### Calculated maximum zone-centre phonon frequency without LO shift, minimum optical phonon frequency and basal-plane lattice thermal conductivity at 300 K of crystals that contain cadmium

This table collects the maximum zone-centre phonon frequency without LO shift, minimum optical phonon frequency and basal-plane lattice thermal conductivity at 300 K of 9 crystals that contain cadmium. The values come from PET-OMat-S+D3(BJ) calculations carried out in UPET. Unlike the other columns, the mean atomic mass requires no calculation, only the formula.

| crystal | max. phonon at Γ, no LO shift (cm⁻¹) | mean atomic mass (u) | min. optical phonon at Γ (cm⁻¹) | basal-plane lattice thermal conductivity at 300 K (W/(m K)) |
|---|---|---|---|---|
| KCdP (P4/nmm) | 258.28 | 60.83 | 91.1 | 3 |
| RbCdP (P4/nmm) | 250.58 | 76.28 | 73.1 | 3 |
| Zn3CdO4 (P-4m2) | 516.34 | 46.57 | 61.9 | 18 |
| CsCdP (P4/nmm) | 240.58 | 92.10 | 60.7 | 3 |
| Zn3CdSeS3 (R3m) | 309.23 | 60.46 | 59.9 | 11 |
| CdSiAs2 (I-42d) | 386.96 | 72.58 | 40.5 | 6 |
| CdS (wurtzite) | 296.32 | 72.23 | 40.4 | 12 |
| CdCu2GeTe4 (I-42m) | 228.18 | 102.82 | 31.1 | 3 |
| CdPbAs2 (I-42d) | 198.56 | 117.36 | 18.8 | 4 |

- Where the basal-plane lattice thermal conductivity at 300 K is higher, the maximum zone-centre phonon frequency without LO shift is mostly higher too.
- An exception is CdPbAs2. With a higher basal-plane lattice thermal conductivity at 300 K than KCdP (4 W/(m K) and 3 W/(m K)), it has the lower maximum zone-centre phonon frequency without LO shift (198.56 cm⁻¹ and 258.28 cm⁻¹).
- Dividing the table by whether the crystals contain phosphorus gives 3 crystals with a mean basal-plane lattice thermal conductivity at 300 K of 3 W/(m K) and a remainder with a mean of 9 W/(m K).